Results for crystals that contain molybdenum: formation energy, density and mean nearest-neighbour distance

For 7 crystals that contain molybdenum, the formation energy, density and mean nearest-neighbour distance were calculated with PBEsol using VASP, and the results are given below. The mean atomic mass requires no calculation beyond the formula itself.

| crystal | structure | formation energy (eV/atom) | density (g/cm³) | mean nearest-neighbour distance (Å) | mean atomic mass (u) |
|---|---|---|---|---|---|
| WMoTeO9 | P3m1 | −1.67 | 5.60 | 1.8916 | 46 |
| MoB | WC type | 0.04 | 7.94 | 2.2590 | 53 |
| W2MoSe9 | P-3m1 | 0.22 | 5.56 | 2.4364 | 98 |
| NiCuIrMo | Pmmm | 0.09 | 13.27 | 2.6072 | 103 |
| FeMo7 | Im-3m | 0.06 | 10.17 | 2.6819 | 91 |
| RuMo | P4/mmm | 0.07 | 11.39 | 2.7177 | 99 |
| Ta2W4Mo | R-3m | −0.12 | 17.55 | 2.7209 | 170 |

Crystals with a higher density mostly have a larger mean nearest-neighbour distance as well, though not without exception. WMoTeO9 has a higher density than W2MoSe9 (5.60 g/cm³ against 5.56 g/cm³), yet its mean nearest-neighbour distance is smaller: 1.8916 Å against 2.4364 Å. With 5.60 g/cm³ and 5.56 g/cm³, the density of WMoTeO9 and W2MoSe9 is almost equal. Their mean nearest-neighbour distance differs clearly, 1.8916 Å for WMoTeO9 and 2.4364 Å for W2MoSe9. The highest density in the table belongs to Ta2W4Mo (17.55 g/cm³), the lowest to W2MoSe9 (5.56 g/cm³).